### Mean nearest-neighbour distance and surface energy for a set of films that contain antimony

This table covers 13 films that contain antimony. The columns give mean nearest-neighbour distance and surface energy, calculated with SevenNet-l3i5 using SevenNet 0.13.0.

| crystal | crystal structure | film | mean nearest-neighbour distance (Å) | surface energy (J/m²) |
|---|---|---|---|---|
| K2BiSbTe4(010) | C2/m | 4.5 Å | 3.0201 | 0.1 |
| SnSb(001) | rock salt | 12.2 Å | 2.9777 | 0.2 |
| TlSbTe2(11-20) | R-3m | 4.5 Å | 2.9519 | 0.1 |
| GaSb(100) | I-4m2 | 10.9 Å | 2.9422 | 0.2 |
| CdSb(010) | Pbca | 4.1 Å | 2.8694 | 0.2 |
| InSb(110) | zinc blende | 11.7 Å | 2.8649 | 0.3 |
| GeSb2Te2Se2(10-11) | R-3m | 10.6 Å | 2.7193 | 0.1 |
| Al4GaSb5(100) | Imm2 | 8.7 Å | 2.6598 | 0.5 |
| Ga5BiSb4(11-20) | R3m | 6.6 Å | 2.6540 | 0.3 |
| GaIn2SbAs2(11-20) | P3m1 | 8.8 Å | 2.5988 | 0.4 |
| AlInSbP(11-20) | R3m | 4.3 Å | 2.4683 | 0.5 |
| Ga2SbP(100) | Pmn2_1 | 8.3 Å | 2.4178 | 0.4 |
| CoSbS(001) | P2_13 | 5.8 Å | 2.3206 | 0.7 |

K2BiSbTe4(010) has the largest mean nearest-neighbour distance in the table, at 3.0201 Å. CoSbS(001) has the smallest, at 2.3206 Å. Crystals with a larger mean nearest-neighbour distance mostly have a lower surface energy. One exception involves SnSb(001) and GeSb2Te2Se2(10-11). Of the two, SnSb(001) has the larger mean nearest-neighbour distance, 2.9777 Å to 2.7193 Å. Its surface energy, at 0.2 J/m², is higher than the 0.1 J/m² of GeSb2Te2Se2(10-11). Al4GaSb5(100) likewise runs against the tendency when compared with GaIn2SbAs2(11-20). The mean nearest-neighbour distance of Al4GaSb5(100) is 2.6598 Å, which is larger than the 2.5988 Å of GaIn2SbAs2(11-20). Its surface energy, however, is 0.5 J/m² and thus higher than 0.4 J/m².